The table lists effective hole mass and effective electron mass for 9 crystals that contain oxygen, calculated with PBEsol in SIESTA 5.4.2. The crystal structures used here had been relaxed with r2SCAN. Mean atomic mass follows directly from composition and needs no calculation.

```
crystal     structure  hole mass (mₑ)  electron mass (mₑ)  mean atomic mass (u)
SrHfO3         P4/mbm           1.211                 0.5                 62.82
HfAl2PbO6         R32           1.267                 1.0                 53.56
Sr2SnO4        I4/mmm           1.323                 0.3                 51.14
Sr3HfSnO7        I4mm           1.335                 0.4                 56.00
Sr3Hf2O7       I4/mmm           1.348                 0.5                 60.99
KTaO3            Pnma           1.706                 1.0                 53.61
Li2TaBiO6          R3           1.998                 0.8                 49.98
SeO3             R-3c           2.349                 0.4                 31.74
Li4Al3GaO8         P1           3.342                 0.5                 19.15
```

A larger effective hole mass generally goes with a lower mean atomic mass, though not in every case. Sr3Hf2O7 and HfAl2PbO6 go against this tendency. Sr3Hf2O7 has the larger effective hole mass (1.348 mₑ against 1.267 mₑ), yet its mean atomic mass is higher: 60.99 u against 53.56 u. Mean effective hole mass: 1.290 mₑ for the 4 crystals that contain hafnium, 2.144 mₑ for the rest.

Calculations of this kind leave open whether each crystal can be made. Some of them exist only on paper.